Computed minimum direct gaps of crystals of three elements

The table lists the minimum direct gaps of 16 crystals of three elements, which we calculate with PBEsol in VASP 6.6.1. The crystal structures stem from an earlier PBE relaxation. The mean atomic mass does not come from the calculations but follows from the formula.

| crystal | structure | mean atomic mass (u) | minimum direct gap (eV) |
|---|---|---|---|
| Li7AgO4 | R-3m | 18.37 | 2.565 |
| SiGeO4 | Cc | 27.45 | 4.277 |
| SiGeO4 | P2_12_12 | 27.45 | 2.853 |
| ZrTiO4 | Pmn2_1 | 33.85 | 3.270 |
| Zr2GeO6 | C222 | 39.01 | 4.629 |
| Mg4Ta2O9 | P-3c1 | 40.21 | 4.181 |
| CaSnO3 | cubic perovskite | 41.36 | 2.338 |
| Zn2SnO4 | spinel | 44.78 | 0.315 |
| SrPdF4 | I4/mcm | 45.01 | 1.028 |
| SrZrO3 | I4/mcm | 45.37 | 3.659 |
| Zr3TiS8 | Amm2 | 48.17 | 0.485 |
| HfTiO4 | I-4m2 | 48.39 | 2.397 |
| InCuO2 | R-3m | 52.59 | 0.561 |
| GaAlAs2 | Cm | 61.64 | 0.769 |
| In7AsP6 | Imm2 | 76.04 | 0.152 |
| LuScSe3 | R-3c | 91.37 | 0.987 |

Zr2GeO6 shows the largest minimum direct gap in the table (4.629 eV), while In7AsP6 shows the smallest (0.152 eV). A higher mean atomic mass tends to go with a smaller minimum direct gap in this set.

One exception involves Zr2GeO6 and Li7AgO4. The mean atomic mass of Zr2GeO6 is higher (39.01 u against 18.37 u), but its minimum direct gap is larger (4.629 eV against 2.565 eV). Zn2SnO4 and SrZrO3 have nearly the same mean atomic mass (44.78 u and 45.37 u) but clearly different values of the minimum direct gap (0.315 eV and 3.659 eV). Splitting the table, we find a mean minimum direct gap of 3.920 eV for the 3 crystals that contain germanium and of 1.747 eV for all others.